# Table of calculated mean nearest-neighbour distance and density of states near the Fermi level for crystals that contain carbon

For 12 crystals that contain carbon, the mean nearest-neighbour distance and density of states near the Fermi level were calculated with PBE. The calculations were performed with GPAW, and the results are collected in the table.

| crystal | structure | mean nearest-neighbour distance (Å) | DOS within 0.2 eV of the Fermi level (states/eV per atom) |
|---|---|---|---|
| Si3GeC6 | Cm | 1.72 | 0.17 |
| Ru2Mo2CN3 | P3m1 | 2.05 | 0.84 |
| Si2Sn3C3 | P3m1 | 2.08 | 0.25 |
| Ta2V3CN4 | P3m1 | 2.12 | 0.38 |
| TaMoC2 | P4/mmm | 2.21 | 0.47 |
| Hf2TiCN2 | Imm2 | 2.22 | 0.32 |
| Ta2NbC3 | I4/mmm | 2.22 | 0.29 |
| Ta3NbC4 | Pmmm | 2.23 | 0.32 |
| Hf2TaC2N | P-3m1 | 2.27 | 0.25 |
| Ge5C | I-4m2 | 2.30 | 0.12 |
| HfTa2SiC2 | P3m1 | 2.30 | 0.41 |
| Nb2TeC | Imm2 | 2.44 | 0.35 |

Within this set, the densities of states near the Fermi level and mean nearest-neighbour distances show no evident correlation. The density of states near the Fermi level is highest for Ru2Mo2CN3 (0.84 states/eV per atom) and lowest for Ge5C (0.12 states/eV per atom). It should be kept in mind that these calculations give no indication of whether all of the crystals can be prepared. Some of them exist only on paper.